### Point defects in crystals that contain gallium and their calculated maximum shift of a host atom, outward shift of the neighbours and defect formation energy

For 11 point defects in crystals that contain gallium, the maximum shift of a host atom, outward shift of the neighbours and defect formation energy were calculated with MACE-MPA-0, using MACE 0.3.16. The results are given in the table below.

```
crystal     crystal structure                                                     defect  max. shift of a host atom (Å)  mean outward shift of neighbours (Å)  defect formation energy (eV)
GaBSb2                    R3m        Sb vacancy (next to 3 B and 1 Ga), cell of 27 atoms                          3.087                                  -0.8                          0.41
AlGaInSb3                P3m1                               Al vacancy, cell of 23 atoms                          2.084                                  -0.5                          1.70
LiGaTe2                 P-4m2                               Te vacancy, cell of 31 atoms                          0.601                                  -0.2                          2.26
AlGa2In2P5                 Cm  P vacancy (next to 1 Al, 2 Ga and 1 In), cell of 29 atoms                          0.792                                  -0.3                          2.61
ZnGa4HgS8                  C2                  S vacancy (site 1 of 4), cell of 27 atoms                          0.560                                  -0.1                          2.70
AlGa2P3                  P3m1                 Ga vacancy (site 1 of 2), cell of 23 atoms                          0.160                                  -0.1                          2.89
GaAlP2                    R3m        P vacancy (next to 3 Al and 1 Ga), cell of 27 atoms                          0.525                                  -0.3                          3.13
AgGaS2                  I-42d                               Ga vacancy, cell of 31 atoms                          0.287                                  -0.1                          4.21
Ga2InCuO4               P-6m2        O vacancy (next to 3 Ga and 1 In), cell of 31 atoms                          0.073                                   0.1                          4.29
Al5GaIn2N8               P3m1                 Al vacancy (site 4 of 5), cell of 47 atoms                          0.439                                   0.4                          8.11
AlGaO3                   C2/m                               Al vacancy, cell of 29 atoms                          0.407                                   0.2                         12.40
```

On the whole, a larger outward shift of the neighbours goes together with a higher defect formation energy in this table. An exception is found in the S vacancy in ZnGa4HgS8 and the P vacancy in GaAlP2: although the outward shift of the neighbours of the S vacancy in ZnGa4HgS8 is larger (-0.1 Å against -0.3 Å), its defect formation energy is lower than that of the P vacancy in GaAlP2 (2.70 eV against 3.13 eV). The outward shift of the neighbours is largest for the Al vacancy in Al5GaIn2N8, at 0.4 Å, and smallest for the Sb vacancy in GaBSb2, at -0.8 Å. Each defect is taken to be neutral, and its energy is referred to the pure elements as the source and sink of atoms.